### Table of mean nearest-neighbour distance and surface energy for films that contain magnesium

The values in the following table are the mean nearest-neighbour distance and surface energy of 11 films that contain magnesium. I obtained them from PET-OMat-S calculations carried out in UPET 0.3.1.

```
crystal          crystal structure    film  mean nearest-neighbour distance (Å)  surface energy (J/m²)
MgO(110)                 rock salt   6.0 Å                                 2.02                  2.099
MgSiO3(001)                   Pnma   7.1 Å                                 1.82                  1.252
MgZnO2(11-20)                 P3m1   4.9 Å                                 1.93                  1.155
MgSc2N(11-20)             P6_3/mmc   6.4 Å                                 2.31                  1.122
Mg3Au(0001)                  P-3c1  12.9 Å                                 2.77                  0.779
Mg4CdO5(010)                  Immm   8.7 Å                                 2.15                  0.673
MgCd(110)                     Pmma   6.9 Å                                 3.02                  0.619
Mg2AgSn2(001)             I4_1/amd  15.7 Å                                 2.86                  0.545
Mg3Sn(0001)               P6_3/mmc  13.0 Å                                 3.12                  0.494
Mg4Se3S(11-20)               P-6m2   4.5 Å                                 2.52                  0.381
MgPb2Te2Se(110)               I4mm   9.4 Å                                 2.92                  0.170
```

The highest surface energy in the table belongs to MgO(110) (2.099 J/m²), the lowest to MgPb2Te2Se(110) (0.170 J/m²). A larger mean nearest-neighbour distance mostly goes with a lower surface energy in this table. The surface energy of MgCd(110) is higher than that of Mg4Se3S(11-20) (0.619 J/m² against 0.381 J/m²), even though MgCd(110) has the larger mean nearest-neighbour distance (3.02 Å against 2.52 Å). Averaged over the 4 crystals that contain oxygen, the surface energy comes to 1.295 J/m², against 0.587 J/m² for the rest.